Listed here are 9 crystals of space group P-4m2 with their minimum optical phonon frequency, maximum zone-centre phonon frequency without LO shift and volume per atom. All values were calculated with MACE-MPA-0 in MACE.

| crystal | min. optical phonon at Γ (cm⁻¹) | max. phonon at Γ, no LO shift (cm⁻¹) | volume per atom (Å³) |
|---|---|---|---|
| Co3Pd3PtW | 81.06 | 211.1 | 13.74 |
| ZrHfTa2O8 | -96.42 | 611.6 | 11.06 |
| ZrTa2SiO8 | -183.35 | 656.0 | 10.71 |
| ScZnAlC2 | 71.28 | 576.1 | 13.55 |
| Zr2HfSiS8 | -77.66 | 345.0 | 20.55 |
| Hg2TeSe | 20.56 | 128.3 | 34.06 |
| In2Ni2SnSb | 63.79 | 171.0 | 20.57 |
| HfSiO4 | 99.10 | 756.4 | 10.69 |
| LiTlSnSb2 | 33.31 | 266.6 | 36.05 |

Among these crystals, the highest minimum optical phonon frequency belongs to HfSiO4, at 99.10 cm⁻¹, and the lowest to ZrTa2SiO8, at -183.35 cm⁻¹. In this set of crystals, the maximum zone-centre phonon frequency without LO shift does not follow the minimum optical phonon frequency in any clear way. A mean minimum optical phonon frequency of -119.14 cm⁻¹ holds for the 3 crystals that contain zirconium, against 61.52 cm⁻¹ for all others.

Frequencies printed as negative are imaginary. They indicate that the structure is not stable in the form listed here.